**Crystals that contain zinc compared by effective hole mass and mean nearest-neighbour distance**

For 13 crystals that contain zinc, the effective hole mass and mean nearest-neighbour distance were calculated with CP2K 2026.2 at the PBE level and are given in the table. It should be kept in mind that these calculations do not establish whether each crystal can be made, and some are known only on paper.

```
crystal      structure  hole mass (mₑ)  mean nearest-neighbour distance (Å)
KLaZnH6           P3m1             0.4                               1.9745
Zn3CdO4             Cm             0.2                               2.0268
MgZnCdO3            Cm             0.6                               2.0407
MgZn2Cd3O6          C2             0.2                               2.0719
ZnGeP2           I-42d             0.2                               2.3719
Zn5HgS6           P3m1             0.5                               2.3739
Zn4CdS5            R3m             0.5                               2.3756
MgZn3SeS3          R3m             0.4                               2.3912
Zn5Se3S2         I-4m2             0.3                               2.4208
MgZnCd2TeS3         Pm             0.3                               2.4827
ZnCd2HgS4         P3m1             0.3                               2.4952
ZnCdSe2           P3m1             0.2                               2.5598
Ba7SrZn4S12         Pm             0.7                               2.6446
```

The values show no clear connection between mean nearest-neighbour distance and effective hole mass.